### Calculated surface energy and mean nearest-neighbour distance of films with (110) faces

Here we look at 17 films with (110) faces. For each one, the table gives the surface energy and mean nearest-neighbour distance, calculated with EAM using LAMMPS.

| crystal | crystal structure | film | surface energy (J/m²) | mean nearest-neighbour distance (Å) |
|---|---|---|---|---|
| TiW6(110) | C2/m | 13.0 Å | 2.7 | 2.706 |
| Re2W5(110) | C2/m | 4.3 Å | 2.6 | 2.628 |
| Co(110) | fcc | 7.5 Å | 2.6 | 2.420 |
| Al5CoNi4(110) | P4/m | 4.6 Å | 2.5 | 2.443 |
| CoNi2Pt3(110) | P4/mmm | 5.7 Å | 2.5 | 2.555 |
| TaW(110) | CsCl type | 6.9 Å | 2.2 | 2.759 |
| Ta8Co(110) | I4/mmm | 13.5 Å | 2.0 | 2.757 |
| Ta(110) | bcc | 4.7 Å | 1.9 | 2.724 |
| Fe4Ni3(110) | C2/m | 7.9 Å | 1.8 | 2.408 |
| CoNiCu(110) | I4mm | 7.1 Å | 1.8 | 2.485 |
| Fe4Ni(110) | I4/m | 8.8 Å | 1.8 | 2.434 |
| CoNiPd2(110) | Pmm2 | 4.3 Å | 1.6 | 2.522 |
| Pd(110) | fcc | 6.8 Å | 1.5 | 2.636 |
| AuPt(110) | P4/mmm | 8.0 Å | 1.5 | 2.713 |
| AlCu(110) | P4/mmm | 3.9 Å | 1.5 | 2.561 |
| CoCu2Ag(110) | P4/mmm | 7.6 Å | 1.4 | 2.526 |
| Al2Cu(110) | Pmmm | 4.3 Å | 1.2 | 2.584 |

The surface energy runs from 1.2 J/m² for Al2Cu(110) up to 2.7 J/m² for TiW6(110). If you compare the mean nearest-neighbour distance with the surface energy, no clear pattern shows up in this table. The crystals that contain tungsten, 3 in all, have a mean surface energy of 2.5 J/m², while the other crystals have a mean of 1.8 J/m². Co(110) and Fe4Ni(110) have nearly the same mean nearest-neighbour distance (2.420 Å and 2.434 Å), but clearly different values of the surface energy: 2.6 J/m² and 1.8 J/m².